## Crystals that contain barium: density and volume per atom from calculation

The table lists the calculated density and volume per atom of 7 crystals that contain barium, obtained at the PET-OMAD-S level with UPET. The column of mean atomic masses derived from the formulas, not from the calculations.

| crystal | structure | density (g/cm³) | mean atomic mass (u) | volume per atom (Å³) |
|---|---|---|---|---|
| Ba2SnPbO6 | P4/mmm | 7.731 | 70 | 15.0 |
| BaSrZr2O6 | Amm2 | 5.818 | 50 | 14.4 |
| BaCaWMoO8 | I-4 | 5.526 | 49 | 14.7 |
| Ba3SrTe4 | Pm-3m | 5.170 | 126 | 40.5 |
| Ba2CaB2O6 | C2/m | 4.808 | 39 | 13.6 |
| Ba4Cl5F3 | P-43m | 3.904 | 65 | 27.8 |
| BaMg2 | P6_3/mmc | 3.173 | 62 | 32.4 |

The mean atomic mass and the volume per atom tended to go up together in this table. Not every pair followed this tendency. Ba2SnPbO6 had the higher mean atomic mass (70 u against 62 u for BaMg2), yet its volume per atom was smaller: 15.0 Å³ against 32.4 Å³. Among the 4 crystals that contain oxygen, the volume per atom averaged 14.4 Å³, against 33.6 Å³ among the rest.